**Comparison of crystals of three elements by calculated minimum optical phonon frequency and Poisson's ratio**

The table reports minimum optical phonon frequency and Poisson's ratio for 15 crystals of three elements. These values were not measured but calculated, with PET-MAD-S 1.6 in UPET.

```
crystal           min. optical phonon at Γ (cm⁻¹)  Poisson's ratio
HfNbN2 (P-6m2)                             156.22             0.20
SrCaH4 (Pmc2_1)                             99.94             0.20
GaBP2 (P-4m2)                              186.07             0.21
ZrTaB2 (R-3m)                              167.60             0.22
Hf2SiC (Pmn2_1)                             89.73             0.23
TiMoN2 (Pnnm)                             -161.60             0.25
HfTiN2 (C2)                                117.37             0.25
Nb2AlN3 (C2/m)                            -107.43             0.27
Ba2HF3 (R3m)                                67.97             0.28
CsTlI2 (P-3m1)                              30.59             0.32
ZnHg2Te3 (I-4m2)                            22.47             0.34
MgHgS2 (R3m)                                47.25             0.37
Sn2SbI (P4/mmm)                            -93.57             0.37
CdSiBi2 (P3m1)                              28.92             0.40
CuAgCl2 (P4/mmm)                          -105.86             0.45
```

Across the table, a higher minimum optical phonon frequency mostly coincides with a lower Poisson's ratio. An exception to this tendency is provided by MgHgS2 and TiMoN2: MgHgS2 has the higher minimum optical phonon frequency of the two (47.25 cm⁻¹ against -161.60 cm⁻¹), yet its Poisson's ratio (0.37) is higher than that of TiMoN2 (0.25). The Poisson's ratio of Nb2AlN3 is 0.27, that of CuAgCl2 is 0.45, although their minimum optical phonon frequencies are close, at -107.43 cm⁻¹ and -105.86 cm⁻¹. When the table is divided into the 3 crystals that contain hafnium and the others, mean minimum optical phonon frequencies of 121.11 cm⁻¹ and 15.20 cm⁻¹ are found, respectively. The highest minimum optical phonon frequency in the table is found for GaBP2 (186.07 cm⁻¹), and the lowest minimum optical phonon frequency for TiMoN2 (-161.60 cm⁻¹). Imaginary frequencies are given as negative values in the table. Their presence shows that the structure is unstable in this form.